Computed mean nearest-neighbour distance and formation energy for a set of crystals that contain aluminium

For 11 crystals that contain aluminium, the mean nearest-neighbour distance and formation energy given below were obtained from rSCAN calculations performed with VASP. The mean atomic mass was obtained from the formula and not from the calculations.

| crystal | structure | mean nearest-neighbour distance (Å) | mean atomic mass (u) | formation energy (eV/atom) |
|---|---|---|---|---|
| Al10WMo | P321 | 2.7312 | 46 | -0.231 |
| Al2InAs2N | I-4m2 | 2.2549 | 55 | -0.495 |
| Al4AsP3 | Pm-3m | 2.5454 | 34 | -0.355 |
| AlSbO4 | P3_221 | 1.7690 | 35 | -2.130 |
| Al10WMo | P312 | 2.7332 | 46 | -0.231 |
| AlSb | wurtzite | 2.6743 | 74 | -0.266 |
| Nb6AlSb | Pm-3 | 2.6601 | 88 | -0.273 |
| Al4Bi2SbAs | P-42m | 2.5991 | 90 | -0.182 |
| Al4Ni3Os | Im-3m | 2.5142 | 59 | -0.653 |
| Al2Au | antifluorite | 2.6007 | 84 | -0.482 |
| YAlO3 | cubic perovskite | 1.9893 | 33 | -3.604 |

For most of the crystals, a larger mean nearest-neighbour distance goes together with a higher formation energy. Not all crystals follow this pattern. The mean nearest-neighbour distance is larger for AlSb (2.6743 Å) than for Al4Bi2SbAs (2.5991 Å), whereas the formation energy of AlSb (-0.266 eV/atom) is lower than that of Al4Bi2SbAs (-0.182 eV/atom). Among the crystals considered, Al4Bi2SbAs has the highest formation energy (-0.182 eV/atom) and YAlO3 the lowest (-3.604 eV/atom).